Crystals that contain selenium: extinction coefficient at 589 nm and formation energy from calculation

The extinction coefficient at 589 nm and formation energy shown for these 6 crystals that contain selenium are calculated values, obtained with r2SCAN+D3(BJ) in VASP 6.6.1. Unlike the other columns, the mean atomic mass comes straight from the formula rather than from the calculations.

```
crystal    structure  extinction coefficient at 589 nm  formation energy (eV/atom)  mean atomic mass (u)
MoSe2       P6_3/mmc                              0.77                     -0.7523                    85
TiSe5           Cmcm                              2.68                     -0.6438                    74
TiSn3Se7S         Pm                              0.89                     -0.6376                    82
Hg4Se3S          P-1                              0.18                     -0.2102                   134
Hg4Se3S           Cc                              0.30                     -0.2102                   134
Hg4Se3S           Pm                              0.17                     -0.2100                   134
```

Sorting the table by extinction coefficient at 589 nm reveals a broad trend: crystals with a higher extinction coefficient at 589 nm mostly have a lower mean atomic mass. Hg4Se3S (Pm) has the lowest extinction coefficient at 589 nm in the set, 0.17, while that of TiSe5 is the highest, at 2.68.